Each row of the table below is one of 7 crystals of space group C222 that contain nickel. The columns give the maximum atomic spin moment and lattice parameter a, which we calculated with PBE in VASP 6.6.1.

```
crystal      max. spin moment of an atom (μB)  a (Å)
Hf8MnCo2Ni                                0.0  5.550
Zr6Hf2Co3Ni                               0.0  5.428
Hf2CoNi3Si4                               0.6  5.293
CrNiPd2B2                                 3.5  5.256
K2Ni3SiAs4                                0.0  5.249
MgFeNi2B2                                 1.4  4.904
MnCo2NiC2                                 3.9  4.868
```

Among the crystals, 3 contain hafnium. Their mean maximum atomic spin moment was 0.2 μB, while the others had a mean maximum atomic spin moment of 2.2 μB. The maximum atomic spin moment and the lattice parameter a tended to move in opposite directions. Crystals whose maximum atomic spin moment was larger mostly had a lattice parameter a that was smaller. The trend did not hold for every pair. Hf2CoNi3Si4 had the larger maximum atomic spin moment (0.6 μB against 0.0 μB), yet its lattice parameter a (5.293 Å) was larger than that of K2Ni3SiAs4 (5.249 Å).